### Table of band gap on the k-point mesh and net spin moment per atom for crystals that contain manganese

These are calculated values, not measured ones: band gap on the k-point mesh and net spin moment per atom for 11 crystals that contain manganese, computed with r2SCAN using VASP. The crystal structures were relaxed with PBE+U beforehand, and these calculations use those geometries. A gap below 0.1 eV counts as zero.

```
crystal       structure  gap on the k-point mesh (eV)  net moment per atom (μB)
KMn8O13             R-3                          0.00                      1.41
SrMn4O9            Pmmn                          0.24                      0.86
Na8Mn2Cu3O10         Cm                          0.68                      0.48
Ca3VMnO6           R-3c                          0.23                      0.36
Na8MnO6          P6_3cm                          0.72                      0.20
MnCoAgO4           Pnma                          0.47                      0.14
MnAg2Se2O8         C2/c                          0.70                      0.00
LiMnCu2F7           P-1                          0.25                      0.00
K2MnCoF6         P2_1/m                          1.40                      0.00
Cs2K4Mn2O7           Pc                          1.03                      0.00
Rb2K2Mn3O5          P-1                          0.97                      0.00
```

The band gap on the k-point mesh and the net spin moment per atom tend to move in opposite directions in this table. Na8MnO6 and LiMnCu2F7 go against this: the band gap on the k-point mesh of Na8MnO6 is larger (0.72 eV against 0.25 eV), yet its net spin moment per atom is larger (0.20 μB against 0.00 μB).

Keep in mind that these calculations say nothing about whether each crystal can be made. Some of them exist only on paper.